Crystals of space group R-3c: densities

The table holds calculated densities. It covers 17 crystals of space group R-3c. The calculations used PBEsol in GPAW. Unlike the other columns, the mean atomic mass follows from the formula.

| crystal | density (g/cm³) | mean atomic mass (u) |
|---|---|---|
| FeBO3 | 4.29 | 23 |
| Mn2Te3 | 7.58 | 99 |
| InF3 | 4.77 | 43 |
| ScBO3 | 3.47 | 21 |
| Al2O3 | 3.91 | 20 |
| WO3 | 7.02 | 58 |
| AlF3 | 3.16 | 21 |
| Fe2S3 | 5.21 | 42 |
| InBO3 | 5.51 | 35 |
| LaCoO3 | 7.51 | 49 |
| LuBSe3 | 5.95 | 85 |
| Al5Cu | 3.56 | 33 |
| LuBO3 | 6.92 | 47 |
| In2S3 | 4.95 | 65 |
| ZnGeO3 | 5.61 | 37 |
| LuBS3 | 4.59 | 56 |
| CeCoO3 | 7.72 | 49 |

- The density ranges from 3.16 g/cm³ for AlF3 to 7.72 g/cm³ for CeCoO3.
- As a rule, the density is higher where the mean atomic mass is higher. The rule is not strict.
- Not every pair fits. For In2S3 the mean atomic mass is 65 u and the density is 4.95 g/cm³. For LuBO3 they are 47 u and 6.92 g/cm³. The density of In2S3 is lower, although its mean atomic mass is higher.
- In2S3 is less dense than LuBO3 because its atoms take up more room. The volumes per atom are 21.88 Å³ and 11.22 Å³. This more than offsets the heavier atoms of In2S3.
- Of the crystals listed, 3 contain aluminium. Mean density: 3.54 g/cm³. Mean for the remainder: 5.79 g/cm³.